## Screening of point defects in crystals that contain gold: substitution energy, change in volume per atom and distance to the site's neighbours

Listed below are the substitution energy, change in volume per atom and distance to the site's neighbours of 14 point defects in crystals that contain gold, as obtained from calculations at the PBEsol level with VASP.

| crystal | crystal structure | defect | substitution energy (eV) | change in volume (%) | mean distance to neighbours (Å) |
|---|---|---|---|---|---|
| K3AuO | Pm-3m | N-doped, cell of 35 atoms | 5.2 | 1.165 | 2.70 |
| Cs4Au7Sn2 | R-3m | Al-doped, cell of 26 atoms | 0.1 | -1.897 | 2.58 |
| K3Au3Sb2 | R-3m | Na-doped, cell of 32 atoms | 0.3 | -0.956 | 3.57 |
| LaAuO2 | P6_3/mmc | Pb-doped, cell of 32 atoms | 6.9 | -0.121 | 2.44 |
| Cu3Ag3Au2 | P4mm | Cd-doped, cell of 32 atoms | 0.2 | 0.539 | 2.76 |
| AuPt | WC type | Hg-doped, cell of 36 atoms | -0.1 | 0.371 | 2.84 |
| Zn2AuPtGe2 | R3m | Ga-doped, cell of 24 atoms | -0.2 | -0.130 | 2.81 |
| Au2P3 | C2/m | Ag-doped, cell of 30 atoms | 0.3 | 0.116 | 2.37 |
| Au | fcc | Ag-doped, cell of 27 atoms | -0.2 | -0.109 | 2.88 |
| LaAl3Au | I4mm | Zn-doped, cell of 25 atoms | 0.5 | -0.211 | 2.60 |
| TiAu4 | I4/m | Cu-doped, cell of 30 atoms | 0.2 | -0.951 | 2.81 |
| ScAuSn | half-Heusler | Sb-doped, cell of 24 atoms | 0.4 | 0.232 | 2.81 |
| Y2AgAuO4 | P-6m2 | Sn-doped, cell of 32 atoms | 6.1 | -0.441 | 2.21 |
| AuPd | R-3m | Ag-doped, −0.5% biaxial strain in the (0001) plane, cell of 32 atoms | -0.1 | -0.050 | 2.81 |

No clear relation between change in volume per atom and distance to the site's neighbours is apparent in this table. The change in volume per atom ranges from -1.897 % for Al-doped Cs4Au7Sn2 to 1.165 % for N-doped K3AuO. For Na-doped K3Au3Sb2 the change in volume per atom is -0.956 %, for Cu-doped TiAu4 it is -0.951 %, practically the same. Their distance to the site's neighbours, however, is 3.57 Å and 2.81 Å respectively.

Only neutral defects are considered, and the energies refer to exchange of atoms with the pure elements.